**Point defects in crystals that contain caesium: maximum atomic spin moment and gap between filled and empty levels**

The table below lists the maximum atomic spin moment and gap between filled and empty levels of 19 point defects in crystals that contain caesium, calculated with HSE06@PBE in GPAW 26.7.0. Structure relaxation had been done in advance, with r2SCAN.

| crystal | crystal structure | defect | max. spin moment of an atom (μB) | gap between filled and empty levels (eV) |
|---|---|---|---|---|
| CsCl | rock salt | Cl vacancy, cell of 31 atoms | 0.0 | 0.48 |
| CsAuO | I4/mmm | 25% F | 0.2 | 1.14 |
| CsClO3 | R3m | S-doped, cell of 35 atoms | 0.2 | 2.80 |
| CsMgF3 | cubic perovskite | 12.5% In | 0.3 | 1.37 |
| Cs2IF | P4/mbm | S-doped, cell of 32 atoms | 0.4 | 1.92 |
| CsCdBr3 | P6_3/mmc | In-doped, cell of 30 atoms | 0.2 | 0.81 |
| Cs3AlF6 | Fm-3m | Al vacancy, cell of 39 atoms | 0.3 | 1.40 |
| CsMgCl3 | P6_3/mmc | S-doped, cell of 30 atoms | 0.4 | 2.15 |
| Cs2SnSe3 | C2/m | 8.33% Sr | 0.1 | 0.59 |
| CsCaH3 | cubic perovskite | H vacancy, cell of 39 atoms | 0.0 | 1.18 |
| Cs2SiF6 | Fm-3m | Sb-doped, cell of 36 atoms | 0.3 | 1.54 |
| Cs2NaYF6 | Fm-3m | 8.33% S | 0.4 | 1.80 |
| CsKHCl | P4mm | H vacancy, cell of 31 atoms | 0.0 | 0.88 |
| Cs2PtBr6 | Fm-3m | Br vacancy, cell of 35 atoms | 0.4 | 1.51 |
| CsO | Immm | N-doped, cell of 32 atoms | 0.2 | 2.01 |
| CsSrCl3 | Cmcm | Cl vacancy (4-fold site), cell of 29 atoms | 0.0 | 0.94 |
| Cs4AgAu3O4 | Fmm2 | Pb-doped, cell of 36 atoms | 0.1 | 0.98 |
| CsCSN | Pnma | Ga-doped, cell of 32 atoms | 0.3 | 2.11 |
| Cs2PtC2 | P-3m1 | C vacancy, cell of 29 atoms | 0.3 | 1.47 |

The gap between filled and empty levels was largest for S-doped CsClO3 (2.80 eV) and smallest for the Cl vacancy in CsCl (0.48 eV). In most cases, the crystals with the larger gap between filled and empty levels also showed the larger maximum atomic spin moment. Comparing S-doped CsClO3 with the Br vacancy in Cs2PtBr6 gave an exception. S-doped CsClO3 had a larger gap between filled and empty levels, 2.80 eV against 1.51 eV, and still a maximum atomic spin moment that was smaller, 0.2 μB against 0.4 μB. The trend also failed for the H vacancy in CsCaH3 and In-doped CsCdBr3. Although the H vacancy in CsCaH3 had a larger gap between filled and empty levels than In-doped CsCdBr3 (1.18 eV vs. 0.81 eV), the maximum atomic spin moment of the H vacancy in CsCaH3 (0.0 μB) was smaller than that of In-doped CsCdBr3 (0.2 μB).